We calculated the density and mean nearest-neighbour distance of 8 crystals that contain magnesium with PBE+D3(BJ), using SIESTA 5.4.2, and the results are collected in the table. The column for mean atomic mass is determined by the formula alone, not by the calculations.

```
crystal,mean atomic mass (u),density (g/cm³),mean nearest-neighbour distance (Å)
MgSiSb2 (Pna2_1),73.98,4.05,2.6383
MgZnCd2O4 (Amm2),47.31,5.26,2.0350
MgZnO2 (Cmmm),30.42,3.99,1.9626
MgTe (wurtzite),75.95,3.76,2.7915
Mg6Te4SeS (C222),63.94,3.51,2.6473
MgSiP2 (Pna2_1),28.58,2.28,2.3131
MgCdTeS (P3m1),74.09,4.25,2.5575
MgSnO2 (Imma),43.75,4.37,2.0806
```

On the whole, crystals with a larger mean nearest-neighbour distance also have a higher mean atomic mass, though the pattern is not without exceptions. The tendency does not always hold. For Mg6Te4SeS the mean nearest-neighbour distance is 2.6473 Å, for MgCdTeS it is 2.5575 Å. The mean atomic mass of Mg6Te4SeS is 63.94 u, which is lower than the 74.09 u of MgCdTeS. Another case runs against the tendency. MgSiP2 has a larger mean nearest-neighbour distance than MgZnCd2O4, 2.3131 Å compared with 2.0350 Å, but its mean atomic mass of 28.58 u is lower than the 47.31 u found for MgZnCd2O4. The largest mean nearest-neighbour distance in the table belongs to MgTe, at 2.7915 Å, and the smallest to MgZnO2, at 1.9626 Å.